Calculated minimum direct gap and mean nearest-neighbour distance of crystals of four elements

Below are 12 crystals of four elements with their minimum direct gap and mean nearest-neighbour distance. Every value comes from an r2SCAN+D3(BJ) calculation in VASP 6.6.1.

| crystal | minimum direct gap (eV) | mean nearest-neighbour distance (Å) |
|---|---|---|
| K2CaH2Br2 (P4/mmm) | 4.03 | 2.6934 |
| LaAl2BiO6 (P4_2/mcm) | 3.52 | 2.0119 |
| SbAsI3Cl3 (P3) | 3.02 | 2.5030 |
| Mg3CdSe2S2 (Cmm2) | 2.81 | 2.4864 |
| HfSnSe3S (P3m1) | 1.65 | 2.6445 |
| ZrHfSn2S8 (Pm) | 1.59 | 2.5387 |
| Ga6In2Te3Se5 (P3m1) | 0.85 | 2.5316 |
| GeSn3Se4S4 (P-3m1) | 0.80 | 2.5976 |
| GaInAsP (P3m1) | 0.57 | 2.4562 |
| Hf2TeSe2S (Pm) | 0.48 | 2.6307 |
| HfTiSe2S2 (Pm) | 0.45 | 2.4944 |
| Zr2HfTiSe8 (P2/m) | 0.43 | 2.6254 |

The largest minimum direct gap belongs to K2CaH2Br2 (4.03 eV), the smallest minimum direct gap to Zr2HfTiSe8 (0.43 eV). Knowing the minimum direct gap of a crystal here says little about its mean nearest-neighbour distance. The 7 crystals that contain selenium have a mean minimum direct gap of 1.07 eV, the others one of 2.55 eV.